This table gives calculated values of the electron affinity, mean nearest-neighbour distance, surface energy and band gap for 7 films that contain indium, with every calculation done in Quantum ESPRESSO 7.5 at the PBE level.

| crystal | crystal structure | film | electron affinity (eV) | mean nearest-neighbour distance (Å) | surface energy (J/m²) | band gap (eV) |
|---|---|---|---|---|---|---|
| Sc2AlInN4(11-20) | P3m1 | 5.2 Å | 3.225 | 1.9798 | 1.43 | 1.180 |
| InN(110) | zinc blende | 7.1 Å | 4.655 | 2.1309 | 1.25 | 0.615 |
| LiInO2(001) | I4_1/amd | 4.8 Å | 4.631 | 2.1660 | 0.74 | 0.655 |
| Al2InP3(11-20) | P3m1 | 4.0 Å | 3.690 | 2.3434 | 0.59 | 2.165 |
| GaInP2(11-20) | P3m1 | 4.0 Å | 3.734 | 2.3650 | 0.44 | 1.929 |
| CsInI2(10-10) | P-3m1 | 9.0 Å | 2.587 | 3.4216 | 0.07 | 2.600 |
| AlInSe3(10-10) | R32 | 5.9 Å | 4.408 | 2.4304 | 0.06 | 1.193 |

The two ends of the range of mean nearest-neighbour distance are CsInI2(10-10), with the largest mean nearest-neighbour distance of 3.4216 Å, and Sc2AlInN4(11-20), with the smallest mean nearest-neighbour distance of 1.9798 Å. In most cases, the crystals with a larger mean nearest-neighbour distance are the ones whose surface energy is lower, so the two properties tend to change in opposite directions. CsInI2(10-10) does not follow this trend, however: its mean nearest-neighbour distance is larger than that of AlInSe3(10-10) (3.4216 Å against 2.4304 Å), yet its surface energy, 0.07 J/m², is higher than the 0.06 J/m² of AlInSe3(10-10).